### Computed electron affinity, surface energy and ionisation energy: films with (100) faces

In this example we computed the electron affinity, surface energy and ionisation energy of 15 films with (100) faces. Every calculation used PBEsol and was run in Quantum ESPRESSO.

| crystal | crystal structure | film | electron affinity (eV) | surface energy (J/m²) | ionisation energy (eV) |
|---|---|---|---|---|---|
| Si3Ge2C(100) | I-4m2 | 3.6 Å | 4.233 | 0.909 | 4.3 |
| Sc3InN4(100) | I4/mmm | 9.0 Å | 2.789 | 1.158 | 4.0 |
| ZnSn2O3(100) | C2/m | 8.9 Å | 3.062 | 0.489 | 5.0 |
| Al3GaInAs5(100) | Imm2 | 8.1 Å | 4.196 | 0.713 | 5.1 |
| BaIF(100) | P4/nmm | 9.2 Å | 1.482 | 0.360 | 5.2 |
| TeSe(100) | C2 | 16.7 Å | 4.995 | 0.542 | 5.1 |
| AlGa2AsP2(100) | I-4m2 | 3.9 Å | 3.737 | 0.689 | 5.5 |
| YSc4N5(100) | C2/m | 18.6 Å | 3.616 | 3.067 | 3.8 |
| ZrHfO4(100) | Cmmm | 6.8 Å | 3.393 | 0.866 | 7.4 |
| Te5Se(100) | C2 | 11.8 Å | 4.484 | 0.518 | 5.1 |
| BiSbSe3(100) | Pnma | 11.6 Å | 4.351 | 0.130 | 5.2 |
| HfMoO5(100) | Pmn2_1 | 7.7 Å | 4.962 | 0.299 | 7.1 |
| Zn5Te4Se(100) | I-4 | 14.2 Å | 4.043 | 0.627 | 5.3 |
| Si2GeN4(100) | P2_1/m | 13.5 Å | 5.693 | 2.193 | 6.9 |
| CaLi2GeO4(100) | I-42m | 12.8 Å | 3.479 | 1.038 | 7.1 |

Of all the crystals, YSc4N5(100) had the highest surface energy (3.067 J/m²), while BiSbSe3(100) had the lowest (0.130 J/m²). In this set of crystals, the surface energy told us little about the ionisation energy. We saw no clear pattern between them. We split the table into two groups. The 3 crystals that contain nitrogen had a mean surface energy of 2.139 J/m², and the rest had a mean of 0.598 J/m².